### Crystals that contain tantalum: c-axis product of resistivity and mean free path, density of states near the Fermi level and Fermi velocity

I computed c-axis product of resistivity and mean free path, density of states near the Fermi level and Fermi velocity for 8 crystals that contain tantalum with r2SCAN, using the unnamed plane-wave code. The results are in the table. Unlike the other columns, the mean atomic mass needs no calculation. The formula gives it.

```
crystal   structure  c-axis product of resistivity and mean free path (×10⁻¹⁶ Ω m²)  DOS within 0.2 eV of the Fermi level (states/eV per atom)  mean Fermi velocity (×10⁵ m/s)  mean atomic mass (u)
TiTaC2        P-6m2                                                             7.5                                                       0.27                            6.31                  63.2
TaWGe          P3m1                                                            11.4                                                       0.43                            5.47                 145.8
TaVC2          R-3m                                                            11.9                                                       0.40                            5.02                  64.0
Ta2Si     CdI2 type                                                            25.2                                                       0.36                            4.94                 130.0
Ta2CuRu      I4/mmm                                                             8.5                                                       0.67                            4.94                 131.6
TaCo2Ru      P4/mmm                                                             6.1                                                       0.89                            3.46                 100.0
TiTaC          P3m1                                                             7.8                                                       0.89                            2.88                  80.3
TiTaAlRu       P4mm                                                            21.2                                                       1.07                            2.62                  89.2
```

Of all entries, Ta2Si has the largest c-axis product of resistivity and mean free path (25.2 ×10⁻¹⁶ Ω m²) and TaCo2Ru the smallest (6.1 ×10⁻¹⁶ Ω m²). I find no clear relation between the mean atomic mass and the c-axis product of resistivity and mean free path in this table. Compare Ta2Si and Ta2CuRu: mean atomic mass 130.0 u and 131.6 u, nearly equal. C-axis product of resistivity and mean free path 25.2 ×10⁻¹⁶ Ω m² and 8.5 ×10⁻¹⁶ Ω m², clearly apart.